This entry lists 10 films that contain lead together with their ionisation energy, band gap and electron affinity, which I obtained from PBE calculations in GPAW. The geometries come from an earlier relaxation with PBEsol.

```
crystal,crystal structure,film,ionisation energy (eV),band gap (eV),electron affinity (eV)
CaPbS2(11-20),R-3m,4.1 Å,5.0,2.7,2.3
Pb2SeS(110),P4/mmm,6.0 Å,4.3,1.5,2.8
Pb5TeSe4(110),C2/m,8.2 Å,4.4,1.0,3.4
PbCl2(010),Pnma,9.0 Å,7.0,3.5,3.5
SnPbSeS(11-20),R3m,8.4 Å,4.4,0.9,3.5
SnPbTeSe(11-20),R3m,4.4 Å,4.6,1.1,3.5
SnPbSe2(11-20),R-3m,8.5 Å,4.5,0.8,3.7
PbSnS2(10-10),R-3m,5.9 Å,4.3,0.5,3.8
SiGe2Pb(11-20),R3m,4.2 Å,4.6,0.4,4.2
PbO2(100),Pbcn,10.1 Å,7.5,0.2,7.4
```

PbO2(100) has the largest electron affinity in the table, 7.4 eV, and CaPbS2(11-20) the smallest, 2.3 eV. Crystals with a larger band gap mostly have a smaller electron affinity, though not without exceptions. Compare PbCl2(010) with Pb2SeS(110): the first has the larger band gap (3.5 eV against 1.5 eV) and still the larger electron affinity (3.5 eV against 2.8 eV). For the 4 entries that contain sulfur, the mean electron affinity comes to 3.1 eV, compared with 4.3 eV for all others.